## Distance to the site's neighbours and change in volume per atom of point defects in crystals that contain tin

For 9 point defects in crystals that contain tin, I computed the distance to the site's neighbours and change in volume per atom with UPET at the PET-MAD-S 1.6 level, and the results are collected in the following table.

| crystal | crystal structure | defect | mean distance to neighbours (Å) | change in volume (%) |
|---|---|---|---|---|
| SiGe5Sn4 | Imm2 | 5% Sb | 2.659 | 0.28 |
| Ge4Sn | I-4m2 | 6.25% Sb | 2.745 | 3.25 |
| Si5Sn3 | P3m1 | 5% Al | 2.532 | 0.70 |
| Ag3Sn | Pmmn | 12.5% Sb | 3.017 | 0.46 |
| Ta3Sn | Pm-3n | 8.33% Hf | 3.105 | 1.38 |
| GeSn | zinc blende | 25% As | 2.730 | 2.17 |
| CuSnO2 | P4/nmm | 12.5% Li | 2.001 | 1.09 |
| SiSn | R-3m | 7.14% Al | 2.561 | -1.96 |
| AuSn | NiAs type | 12.5% Ga | 2.876 | 0.55 |

Ge4Sn with 6.25% Sb has the largest change in volume per atom in the table, at 3.25 %, while SiSn with 7.14% Al has the smallest, at -1.96 %. Across this set, the change in volume per atom gives no reliable indication of the distance to the site's neighbours. Of the crystals in the table, 3 contain silicon. Their mean change in volume per atom is -0.33 %, compared with 1.48 % for the remaining ones.